## Crystals of four elements: shear modulus and minimum optical phonon frequency

For this table I ran UPET with PET-OMat-S on 9 crystals of four elements and took their shear modulus and minimum optical phonon frequency from the output.

| crystal | structure | shear modulus (GPa) | min. optical phonon at Γ (cm⁻¹) |
|---|---|---|---|
| Zr2HfTiN4 | Pmm2 | 134 | 146 |
| ZrHfNbN3 | I4mm | 126 | 118 |
| Fe3CoNi2P3 | Amm2 | 80 | 126 |
| Ti2FeSeS3 | Cm | 64 | 139 |
| Li3Nb2Ir3B | R3m | 52 | 36 |
| ZrTi2VSi4 | Cmmm | 33 | 103 |
| Ga4InSb3As2 | R3m | 28 | 31 |
| Ga2In2BiP3 | Cm | 26 | 35 |
| Na2BiSbTe4 | C2/m | 15 | 42 |

Zr2HfTiN4 comes out on top in minimum optical phonon frequency at 146 cm⁻¹, while Ga4InSb3As2 sits at the bottom with 31 cm⁻¹. There is a loose tendency for crystals with a higher minimum optical phonon frequency to have a higher shear modulus too. An exception I noticed is Ti2FeSeS3: its minimum optical phonon frequency of 139 cm⁻¹ is above the 118 cm⁻¹ of ZrHfNbN3, but its shear modulus, 64 GPa, is lower than the 126 GPa I get for ZrHfNbN3. Among the 3 crystals that contain titanium, the mean minimum optical phonon frequency is 129 cm⁻¹, compared with 65 cm⁻¹ for the remaining ones.